For 14 crystals of three elements, the mean nearest-neighbour distance and formation energy were calculated with r2SCAN, using VASP 6.6.1, and are listed below.

| crystal | structure | mean nearest-neighbour distance (Å) | formation energy (eV/atom) |
|---|---|---|---|
| Sr2SO | P4/mmm | 2.8461 | −2.486 |
| SiGe5Sn2 | R3m | 2.5028 | 0.080 |
| MgZn3O4 | Pm-3m | 2.1294 | −1.930 |
| GeSn2As4 | P2_1/m | 2.5394 | 0.168 |
| V2FeW | Heusler | 2.5683 | 0.029 |
| MgV2O6 | Fm-3m | 1.9216 | −2.325 |
| TaSiGe | P3_212 | 2.6127 | −0.295 |
| TaMoC2 | C2/m | 2.1468 | −0.318 |
| CdSiAs2 | I-42d | 2.4366 | −0.204 |
| HgPbSe2 | R-3m | 2.9455 | −0.370 |
| TiC3O8 | Cmmm | 1.5458 | −0.241 |
| MnBiO3 | R3m | 2.0116 | −1.699 |
| TaClO2 | P4/mmm | 2.0687 | −2.471 |
| Cd3AsP | Cmme | 2.6966 | 0.036 |

The table shows no clear relation between the mean nearest-neighbour distance and the formation energy. A similar mean nearest-neighbour distance does not imply a similar formation energy: MgZn3O4 has 2.1294 Å and −1.930 eV/atom, TaMoC2 has 2.1468 Å and −0.318 eV/atom.